Table of computed change in volume per atom and distance to the site's neighbours for point defects in crystals that contain selenium

We report the change in volume per atom and distance to the site's neighbours of 12 point defects in crystals that contain selenium. Every value results from a calculation with r2SCAN+D3(BJ) in VASP.

| crystal | crystal structure | defect | change in volume (%) | mean distance to neighbours (Å) |
|---|---|---|---|---|
| TiSe2 | CdI2 type | Te-doped, cell of 27 atoms | 3.5 | 2.70 |
| NbMoSe2S2 | P-6m2 | In-doped, cell of 24 atoms | 3.4 | 2.68 |
| HgSe | P3_221 | Te-doped, cell of 24 atoms | 1.7 | 2.68 |
| TaWSe2S2 | P-6m2 | Bi-doped, cell of 24 atoms | 1.5 | 2.92 |
| TiSe5 | Cmcm | 5% Te | 1.4 | 2.71 |
| GaInSe2 | P3m1 | 25% Sn | 1.2 | 2.81 |
| PtTeSe | P3m1 | Rh-doped, cell of 27 atoms | -0.4 | 2.57 |
| W4Te3Se5 | Cm | 20% P | -1.0 | 2.39 |
| WSeS | P6_3mc | N-doped, cell of 24 atoms | -1.2 | 2.01 |
| GaIn3Se4 | P3m1 | 16.7% Si | -2.0 | 2.48 |
| Hf4TeSe7 | P3m1 | 14.3% Cl | -2.2 | 2.65 |
| PtSe2 | CdI2 type | 8.33% P | -3.9 | 2.38 |

A larger change in volume per atom mostly goes with a larger distance to the site's neighbours in this set. In-doped NbMoSe2S2 and GaInSe2 with 25% Sn illustrate a departure: the change in volume per atom is 3.4 % for In-doped NbMoSe2S2 and 1.2 % for GaInSe2 with 25% Sn, but the distance to the site's neighbours of In-doped NbMoSe2S2 (2.68 Å) is smaller than that of GaInSe2 with 25% Sn (2.81 Å).